# Results for crystals that contain hydrogen: band gaps

For 12 crystals that contain hydrogen, the band gaps were calculated with WC, using ABINIT 10.8.3, and the results are collected in the table. Lattice and atomic positions were taken from an earlier relaxation carried out with PBEsol. The mean atomic mass is given for reference and is obtained from the formula alone.

| crystal | structure | band gap (eV) | mean atomic mass (u) |
|---|---|---|---|
| LiAgB2H8 | P3m1 | 3.523 | 12.04 |
| ScHO2 | Pmn2_1 | 4.463 | 19.49 |
| Mg3PH3 | Pm-3m | 2.246 | 15.27 |
| InHO2 | Pmn2_1 | 1.981 | 36.96 |
| Mg3SbH3 | Pm-3m | 1.394 | 28.24 |
| GaHO2 | Pmn2_1 | 3.422 | 25.68 |
| K2MgH4 | I4/mmm | 3.399 | 15.22 |
| CuAgB2H8 | P3m1 | 2.555 | 16.76 |
| AlHO2 | Pmn2_1 | 6.083 | 15.00 |
| Mg3AsH3 | Pm-3m | 1.903 | 21.55 |
| Mg3H3N | Pm-3m | 3.153 | 12.85 |
| LuH2 | fluorite | 0.000 | 59.00 |

In the band gap column, the top value is found for AlHO2 and the bottom value for LuH2, 6.083 eV and 0.000 eV respectively. Crystals with a higher mean atomic mass tend to have a smaller band gap. The mean atomic mass of ScHO2 is higher than that of Mg3H3N, 19.49 u compared with 12.85 u, and still its band gap is larger: 4.463 eV for ScHO2, 3.153 eV for Mg3H3N. Likewise, the mean atomic mass of GaHO2 is higher than that of Mg3PH3, with 25.68 u against 15.27 u, while the band gap of GaHO2 is larger, at 3.422 eV against 2.246 eV. Moving one element down its group gives the series Mg3PH3 2.246 eV, Mg3AsH3 1.903 eV, Mg3SbH3 1.394 eV, and the band gap falls throughout. Averaged over the 4 crystals that contain oxygen, the band gap is 3.987 eV, and over the remaining ones it is 2.272 eV. Mg3PH3 and AlHO2 have nearly the same mean atomic mass, 15.27 u and 15.00 u, but clearly different band gap: 2.246 eV against 6.083 eV.